Films with (001) faces, density of states near the Fermi level and work function from calculation

The table lists the density of states near the Fermi level and work function of 17 films with (001) faces, calculated with LDA in VASP. All structures had been relaxed with PBE prior to these calculations.

| crystal | crystal structure | film | DOS within 0.2 eV of the Fermi level (states/eV per atom) | work function (eV) |
|---|---|---|---|---|
| HfTi2N3(001) | Immm | 18.5 Å | 0.4 | 3.642 |
| NbC(001) | rock salt | 6.7 Å | 0.4 | 3.891 |
| HfNbO4(001) | P2_1/c | 8.0 Å | 0.6 | 3.897 |
| Al5Cd(001) | P2/m | 7.2 Å | 0.5 | 4.218 |
| AuSn4(001) | Ccce | 6.7 Å | 0.6 | 4.247 |
| ZrSi2(001) | Cmcm | 3.7 Å | 0.6 | 4.398 |
| W(001) | bcc | 11.1 Å | 0.8 | 4.413 |
| WMo(001) | P2_1/m | 15.6 Å | 0.6 | 4.464 |
| MnGe(001) | P2_13 | 9.5 Å | 0.8 | 4.615 |
| Ag(001) | fcc | 10.4 Å | 0.3 | 4.624 |
| Al4Ni3(001) | C2/m | 13.7 Å | 0.5 | 4.634 |
| Ta2NbGe6(001) | C222 | 20.4 Å | 0.6 | 4.665 |
| Te(001) | Pm-3m | 9.6 Å | 0.7 | 4.702 |
| Cu2Sb(001) | P4/nmm | 12.3 Å | 0.4 | 4.834 |
| InAs(001) | rock salt | 14.4 Å | 0.6 | 4.867 |
| Ta4InTe4Se4(001) | F-43m | 16.8 Å | 0.5 | 4.900 |
| YB12(001) | Fm-3m | 11.2 Å | 0.2 | 5.486 |

The largest work function is found for YB12(001), the smallest work function for HfTi2N3(001). No correlation between density of states near the Fermi level and work function can be identified from these values. Mean work function: 4.151 eV for the 3 crystals that contain niobium, 4.575 eV for the rest.